Using r2SCAN as implemented in VASP 6.6.1, the net spin moments per atom were calculated for 10 crystals of space group P4/nmm. The results are shown below. The atomic positions and cell shapes come from an earlier relaxation with PBE+U. Unlike the other columns, the mean atomic mass comes straight from the formula and not from the calculations.

```
crystal,net moment per atom (μB),mean atomic mass (u)
BaYMn2O5,0.00,46
Sr2FeO3F,0.00,43
NaCo2BiO4,0.00,52
CrAg2SiO5,0.22,42
LaCrAgO4,0.29,52
Ni2AgSbO4,0.38,51
LiLaMnO4,0.43,38
NaLaMnO4,0.43,40
KLaMnO4,0.43,42
MnZn2SiO5,0.56,33
```

If we order the crystals by mean atomic mass, the net spin moment per atom mostly falls along the list. A case that runs against it is LaCrAgO4, whose mean atomic mass of 52 u exceeds the 43 u of Sr2FeO3F, while its net spin moment per atom of 0.29 μB is larger than the value for Sr2FeO3F, 0.00 μB.